**Point defects in crystals that contain oxygen compared by change in volume per atom, distance to the site's neighbours and gap between filled and empty levels**

This table collects 13 point defects in crystals that contain oxygen together with their change in volume per atom, distance to the site's neighbours and gap between filled and empty levels. The values come from calculations with r2SCAN, run in the unnamed plane-wave code.

```
crystal,crystal structure,defect,change in volume (%),mean distance to neighbours (Å),gap between filled and empty levels (eV)
Mg3ZnO4,Pm-3m,"In-doped, cell of 32 atoms",4.4,2.2206,0.0
Al4SnO8,C2/m,"Cl-doped, cell of 39 atoms",4.1,2.4309,0.0
BiFeO3,R3c,"Na-doped, cell of 40 atoms",0.6,2.2310,0.0
HgSO4,Pmn2_1,25% In,3.2,2.1442,0.0
InGaZnO4,R3m,"Se-doped, cell of 28 atoms",0.7,2.2349,0.0
InCuO2,R-3m,"Zn-doped, cell of 28 atoms",-2.3,2.1371,0.0
TiO2,P6_422,5.56% F,0.9,1.9406,0.1
CaV2O5,Pmmn,"Cr-doped, cell of 32 atoms",-0.1,1.6858,0.2
La2MgGeO6,R-3,"Sb-doped, cell of 70 atoms",2.1,2.0729,0.5
Na3VO4,I-42m,"Mo-doped, +2.4% biaxial strain in the (001) plane, cell of 32 atoms",-0.1,1.8275,0.7
SrBi2O6,P-31m,"Se-doped, cell of 27 atoms",4.5,2.6344,0.8
CuScO2,P6_3/mmc,"Se-doped, cell of 32 atoms",2.0,2.2594,2.0
MgAl2O4,spinel,12.5% Se,12.0,2.3451,3.0
```

Of all the crystals in the table, MgAl2O4 with 12.5% Se has the largest change in volume per atom, 12.0 %, and Zn-doped InCuO2 has the smallest, −2.3 %. Crystals with a larger change in volume per atom mostly have a larger distance to the site's neighbours as well. Here is one case that does not fit: the change in volume per atom is 2.1 % for Sb-doped La2MgGeO6 and 0.6 % for Na-doped BiFeO3, while the distance to the site's neighbours is 2.0729 Å for Sb-doped La2MgGeO6 and 2.2310 Å for Na-doped BiFeO3, so Sb-doped La2MgGeO6 has the smaller distance to the site's neighbours of the two. We find the same kind of exception for In-doped Mg3ZnO4 and Se-doped CuScO2. With 4.4 %, In-doped Mg3ZnO4 has the larger change in volume per atom, while Se-doped CuScO2 has 2.0 %. The distance to the site's neighbours of In-doped Mg3ZnO4, however, is smaller: 2.2206 Å against 2.2594 Å for Se-doped CuScO2.